## Computed substitution energy, change in volume per atom and distance to the site's neighbours across bismuth-doped crystals that contain sulfur

Calculated with MACE-MPA-0 in MACE, the substitution energy, change in volume per atom and distance to the site's neighbours of 13 bismuth-doped crystals that contain sulfur are collected in the table below.

```
crystal      crystal structure                                                               defect  substitution energy (eV)  change in volume (%)  mean distance to neighbours (Å)
AlGaTeS2                  Imm2                                           Bi-doped, cell of 30 atoms                      1.05                  -0.7                             2.74
ZnAlGaS4                   I-4                                           Bi-doped, cell of 35 atoms                      2.13                   3.3                             2.73
CdSnS3                     R32                                           Bi-doped, cell of 30 atoms                      0.50                   1.8                             2.79
Cu2ZnSnS4                  I-4                                           Bi-doped, cell of 40 atoms                      1.76                   3.8                             2.72
Zn2SeS                   P-4m2  Bi-doped, −0.8% biaxial strain in the (001) plane, cell of 32 atoms                      2.75                   1.6                             2.60
CdZnS2                   P-4m2  Bi-doped, −1.5% biaxial strain in the (001) plane, cell of 32 atoms                      1.91                   1.3                             2.73
PtS                   P4_2/mmc                                           Bi-doped, cell of 32 atoms                      0.82                   2.8                             2.71
SiS2                     I-42d                                           Bi-doped, cell of 48 atoms                      2.29                   3.5                             2.64
HfSn3S8                   R-3m                                           Bi-doped, cell of 24 atoms                      0.89                   3.0                             2.77
Zn2Cd3Se2S3                 Cm                                           Bi-doped, cell of 30 atoms                      2.33                   2.9                             2.70
Cu3AsS4                  I-42m                                           Bi-doped, cell of 32 atoms                      0.89                   3.1                             2.72
HgS                     P3_221                                           Bi-doped, cell of 24 atoms                      0.79                   1.7                             2.75
Cd3HgSeS3                  R3m                                           Bi-doped, cell of 32 atoms                      0.44                   1.5                             2.77
```

Where the substitution energy is higher, the distance to the site's neighbours is usually smaller. Compare Bi-doped ZnAlGaS4 with Bi-doped PtS: the substitution energy is 2.13 eV against 0.82 eV, while the distance to the site's neighbours is 2.73 Å against 2.71 Å, so Bi-doped ZnAlGaS4 has the larger distance to the site's neighbours despite the higher substitution energy.

All defects are neutral, with energies given for atoms exchanged with the pure elements.